### Distance to the site's neighbours and change in volume per atom for a set of point defects in crystals that contain vanadium

We calculated the distance to the site's neighbours and change in volume per atom of 18 point defects in crystals that contain vanadium with MACE-MPA-0 in MACE and give the results in the table.

```
crystal,crystal structure,defect,mean distance to neighbours (Å),change in volume (%)
V2Zn3O8,Cmce,"Li-doped, cell of 26 atoms",2.19,-0.862
V3Ga,Pm-3n,12.5% Hg,2.78,1.189
VGaC2,P6_3mc,12.5% Hg,2.23,2.102
Hf2Ta2VC5,R3m,20% N,2.28,-1.083
VCoSi,half-Heusler,12.5% Pd,2.49,1.942
ScV2BrN2,P-6m2,"Se-doped, cell of 24 atoms",2.37,-2.627
VPt3,Cu3Au type,"Ta-doped, cell of 32 atoms",2.79,0.776
HfVSi,P4/nmm,12.5% Zr,2.73,0.437
V3Co2NiSi3,P3m1,"Pd-doped, cell of 36 atoms",2.49,1.206
V2MnFe,P4/mmm,25% Cr,2.49,1.082
TiVAl2O6,R-3,"Hf-doped, cell of 40 atoms",2.07,1.787
ScVO4,I4_1/amd,"S-doped, cell of 36 atoms",2.11,4.003
Ti3VSi4,Pmmm,8.33% Mn,2.69,-1.183
V5SiB2,I4/mcm,10% Nb,2.60,2.809
Ta2V2CrN5,P3m1,6.67% C,2.17,0.383
VO2,rutile,25% Cr,2.01,0.126
Sc3V3Tl2C2,P-4m2,25% Au,3.08,-1.405
Ta2VC3,Immm,"Ti-doped, cell of 30 atoms",2.18,-0.796
```

The distances to the site's neighbours do not follow the changes in volume per atom in any clear way in these data.